**Calculated band gap and mean nearest-neighbour distance for crystals that contain sulfur**

The table below lists the band gap and mean nearest-neighbour distance of 6 crystals that contain sulfur, calculated with PW91 in Quantum ESPRESSO.

```
crystal,structure,band gap (eV),mean nearest-neighbour distance (Å)
Cd2TeS,P3m1,0.000,2.64
Hg2SeS,P3m1,0.000,2.63
Mg2TeS,P3m1,1.493,2.55
Mg2SeS,P3m1,2.753,2.50
AgGaS2,R3m,0.545,2.46
IrS2,Pa-3,0.000,2.37
```

Sorting the crystals by mean nearest-neighbour distance did not bring the band gap into any clear order. The largest mean nearest-neighbour distance in the table was found for Cd2TeS, at 2.64 Å. The smallest mean nearest-neighbour distance was that of IrS2, at 2.37 Å.